Calculated volume per atom, density and band gap of crystals that contain oxygen

For 10 crystals that contain oxygen, the volume per atom, density and band gap were calculated with PBEsol, using SIESTA 5.4.2, and are collected in the table below. Of the listed quantities, the mean atomic mass is the one that does not depend on the calculations, since the formula determines it.

```
crystal              volume per atom (Å³)  density (g/cm³)  mean atomic mass (u)  band gap (eV)
LaMg2TaO6 (C2/m)                   13.461             5.73                 46.45          3.017
MgWO4 (P2/c)                       11.062             6.81                 45.36          3.190
Zr2HfGeO8 (I-42m)                  10.846             7.16                 46.80          3.990
CuO (rock salt)                     9.109             7.25                 39.77          0.000
RhO2 (rutile)                      10.275             7.27                 44.97          0.000
MgCd3O4 (Cmmm)                     12.106             7.30                 53.19          0.000
Ba2TaBiO6 (C2/m)                   15.663             8.06                 76.06          2.386
TlO (I4/mmm)                       20.839             8.78                110.19          0.000
Pb4Sb2O (I4/mmm)                   28.142             9.17                155.47          0.000
Cd2Hg2SeO3 (P4/mmm)                16.233             9.63                 94.12          0.000
```

Of the crystals in the table, Pb4Sb2O has the largest volume per atom (28.142 Å³) and CuO has the smallest volume per atom (9.109 Å³). On the whole, the volume per atom and the mean atomic mass rise together: where the volume per atom is larger, the mean atomic mass is mostly higher too. An exception can be seen in LaMg2TaO6 and Zr2HfGeO8. With a volume per atom of 13.461 Å³ against 10.846 Å³, LaMg2TaO6 has the larger volume per atom, and still its mean atomic mass is lower: 46.45 u against 46.80 u for Zr2HfGeO8.